This page collects calculated densities of states near the Fermi level for 8 crystals of space group I4mm that contain oxygen. The calculations used r2SCAN in the unnamed plane-wave code. Structure relaxation was done separately, with PBE. Mean atomic masses were not calculated. They were taken from the formulas.

```
crystal  mean atomic mass (u)  DOS within 0.2 eV of the Fermi level (states/eV per atom)
SrMgVO4                    32                                                      0.286
VMoO5                      32                                                      0.298
SrCaVO4                    35                                                      0.279
SrVZnO4                    38                                                      0.488
NbMoO5                     38                                                      0.291
SrVCdO4                    45                                                      0.272
NbWO5                      51                                                      0.280
WMoO5                      51                                                      0.388
```

The table shows no clear link between mean atomic mass and density of states near the Fermi level. SrVZnO4 has the highest density of states near the Fermi level here (0.488 states/eV per atom). SrVCdO4 has the lowest (0.272 states/eV per atom).